### Crystals of space group Cm that contain germanium: mean nearest-neighbour distance and effective electron mass

For each of 13 crystals of space group Cm that contain germanium the table gives mean nearest-neighbour distance and effective electron mass from PBEsol calculations run in VASP.

```
crystal      mean nearest-neighbour distance (Å)  electron mass (mₑ)
Cs2Ge2I3Br3                               2.9261               0.109
SiGe3Sn2N8                                1.9462               0.179
Si13Ge                                    2.3548               0.261
Si3GeC4                                   1.8939               0.356
HfIn2GeO7                                 1.8880               0.365
MgZnSi2GeO8                               1.7173               0.382
GeB12C2                                   1.6545               0.430
Al2SiGeO7                                 1.7051               0.439
Sc2GeSnO7                                 1.8790               0.504
Li4SiGeO6                                 1.7571               0.566
HfGeSn2P4                                 2.4024               0.635
Mg2GePbO4                                 2.0559               1.365
Hf2TiGeO8                                 1.8967               5.429
```

The mean nearest-neighbour distance is largest for Cs2Ge2I3Br3 (2.9261 Å) and smallest for GeB12C2 (1.6545 Å). Here the effective electron mass gives no clear indication of the mean nearest-neighbour distance.